Computed net spin moment per atom, density and volume per atom for crystals that contain aluminium

For 8 crystals that contain aluminium I ran PBE calculations in VASP to get the net spin moment per atom, density and volume per atom. The values are in the table.

```
crystal,net moment per atom (μB),density (g/cm³),volume per atom (Å³)
Ti2AlCo (R3m),0.059,4.999,15.08
AlNi6Ru (P4/mmm),0.456,8.605,11.58
AlCoNiCu (F-43m),0.258,7.368,11.73
TiAlGa2P4 (Pm),0.073,3.287,21.35
Cr3AlCd2S8 (R-3m),0.643,4.008,19.66
LuAl2FeO6 (R32),0.500,6.454,9.80
Ti2Al2Cu3Ag (Pm),0.040,6.270,14.84
LaTiAl2O6 (I-42m),0.100,5.441,10.28
```

I see a tendency for the density to be lower where the volume per atom is larger. I note AlNi6Ru as an exception. Against LuAl2FeO6, it has the larger volume per atom (11.58 Å³ against 9.80 Å³), while its density is higher (8.605 g/cm³ against 6.454 g/cm³). AlNi6Ru is the denser of the two even though its volume per atom is larger. The reason is that its atoms are heavier on average, 60.0 u against 38.1 u for LuAl2FeO6. I get the smallest volume per atom for LuAl2FeO6 (9.80 Å³) and the largest volume per atom for TiAlGa2P4 (21.35 Å³). Keep in mind that PBE volumes are usually somewhat larger than measured, so the densities are somewhat too low.